## The density and mean nearest-neighbour distance of crystals of two elements

Here we summarize r2SCAN calculations in the unnamed plane-wave code of the density and mean nearest-neighbour distance for 8 crystals of two elements.

```
crystal              density (g/cm³)  mean nearest-neighbour distance (Å)
TiTa (Cmmm)                     10.8                               2.8234
VO (P-62m)                       5.7                               1.9517
InAg2 (R-3m)                     9.4                               2.9053
BiSb (P2/m)                      8.0                               2.9438
TaSi2 (P6_222)                   9.1                               2.5663
SnO2 (P3_221)                    5.0                               1.9455
TiCo2 (cubic Laves)              7.7                               2.4595
Cu3As (Pm-3n)                    8.5                               2.4195
```

Crystals with a larger mean nearest-neighbour distance mostly have a higher density as well, though the trend is not strict. Compare BiSb and TiTa. The mean nearest-neighbour distance is larger for BiSb (2.9438 Å against 2.8234 Å), but the density of BiSb is lower (8.0 g/cm³ against 10.8 g/cm³), contrary to the trend. Of all the crystals listed, BiSb has the largest mean nearest-neighbour distance (2.9438 Å) and SnO2 the smallest (1.9455 Å).